Maximum zone-centre phonon frequency without LO shift and lattice parameter a in a set of crystals of the NiAs type

Below are maximum zone-centre phonon frequency without LO shift and lattice parameter a for 12 crystals of the NiAs type. They come from calculations with SevenNet-l3i5, carried out in SevenNet.

```
crystal  max. phonon at Γ, no LO shift (cm⁻¹)   a (Å)
CuIr                                   240.50  2.6978
MoP                                    403.96  3.1963
ZrN                                    735.76  3.2187
TiSe                                   204.11  3.4166
NiS                                    299.41  3.4370
NiSe                                   255.58  3.6959
MnSe                                   216.74  3.8560
PdSe                                   124.58  3.8672
NiSb                                   234.20  3.9718
NiTe                                   228.00  4.0251
CuSn                                   198.87  4.1970
AuSn                                   109.06  4.3544
```

The lattice parameter a is largest for AuSn, with 4.3544 Å, and smallest for CuIr, with 2.6978 Å. On the whole, the maximum zone-centre phonon frequency without LO shift falls as the lattice parameter a rises: where the lattice parameter a is larger, the maximum zone-centre phonon frequency without LO shift is mostly lower. NiSb and TiSe go against this tendency. NiSb has the larger lattice parameter a (3.9718 Å against 3.4166 Å), yet its maximum zone-centre phonon frequency without LO shift is higher (234.20 cm⁻¹ against 204.11 cm⁻¹). MoP and ZrN have nearly the same lattice parameter a (3.1963 Å and 3.2187 Å), but their maximum zone-centre phonon frequencies without LO shift differ clearly, 403.96 cm⁻¹ against 735.76 cm⁻¹. Down the group the lattice parameter a increases step by step: NiS 3.4370 Å, NiSe 3.6959 Å, NiTe 4.0251 Å.